## Films with (100) faces that contain oxygen: minimum direct gap, surface energy and electron affinity

This table holds minimum direct gap, surface energy and electron affinity for 18 films with (100) faces that contain oxygen. The calculations used PBEsol as implemented in VASP 6.6.1.

| crystal | crystal structure | film | minimum direct gap (eV) | surface energy (J/m²) | electron affinity (eV) |
|---|---|---|---|---|---|
| ZrHfO4(100) | I-4m2 | 4.0 Å | 4.748 | 0.906 | 2.9 |
| RbO(100) | Immm | 12.5 Å | 1.018 | 0.416 | 0.9 |
| SrTiO3(100) | I4/mcm | 8.2 Å | 2.425 | 1.134 | 3.8 |
| HfO2(100) | rutile | 4.8 Å | 4.498 | 1.341 | 3.3 |
| La2AlGaO6(100) | I4/m | 8.1 Å | 3.313 | 1.202 | 3.0 |
| NbGaO4(100) | C2/m | 17.9 Å | 3.455 | 1.276 | 4.4 |
| LiTaO3(100) | Cmcm | 13.2 Å | 3.666 | 0.182 | 4.1 |
| LiSiNO(100) | Pca2_1 | 5.2 Å | 3.488 | 1.481 | 2.4 |
| MgZnO2(100) | Pmn2_1 | 6.5 Å | 2.243 | 1.241 | 3.6 |
| YAlO3(100) | Pnma | 5.3 Å | 3.279 | 1.532 | 2.5 |
| NbAlO4(100) | P2_1 | 14.6 Å | 2.552 | 1.272 | 5.0 |
| TiGeO4(100) | I-4m2 | 7.4 Å | 3.156 | 0.812 | 4.3 |
| GaCuO2(100) | Pna2_1 | 10.7 Å | 0.371 | 0.803 | 4.8 |
| GeSnO4(100) | I-4m2 | 5.8 Å | 1.489 | 0.865 | 5.2 |
| Ca4SbPO(100) | I4mm | 9.1 Å | 0.314 | 0.820 | 2.3 |
| MgTaNbO6(100) | P-42_1m | 9.5 Å | 2.851 | 1.079 | 5.1 |
| TaAlO4(100) | C2/m | 11.6 Å | 3.930 | 1.541 | 3.8 |
| ZrGeO4(100) | I-4m2 | 3.8 Å | 3.370 | 0.787 | 4.5 |

The surface energy and the electron affinity show no clear relation in this table.